## Crystals with the fcc structure: shear modulus and lattice parameter a

The table lists 8 crystals with the fcc structure with their shear modulus and lattice parameter a. We calculate all values with revTPSS in VASP 6.6.1.

\begin{tabular}{lrr}
\hline
crystal & shear modulus (GPa) & a (Å) \\
\hline
Ir & 250 & 3.83 \\
Rh & 179 & 3.80 \\
Ni & 115 & 3.46 \\
Cu & 67 & 3.55 \\
Ti & 43 & 4.08 \\
Au & 30 & 4.09 \\
Y & 24 & 5.02 \\
La & 16 & 5.17 \\
\hline
\end{tabular}

The table shows a trend. The lattice parameter a is usually smaller in crystals whose shear modulus is higher. An exception is Ir against Ni: Ir has the higher shear modulus of the two (250 GPa against 115 GPa), yet its lattice parameter a of 3.83 Å is larger than that of Ni (3.46 Å). The shear modulus ranges from 16 GPa for La to 250 GPa for Ir.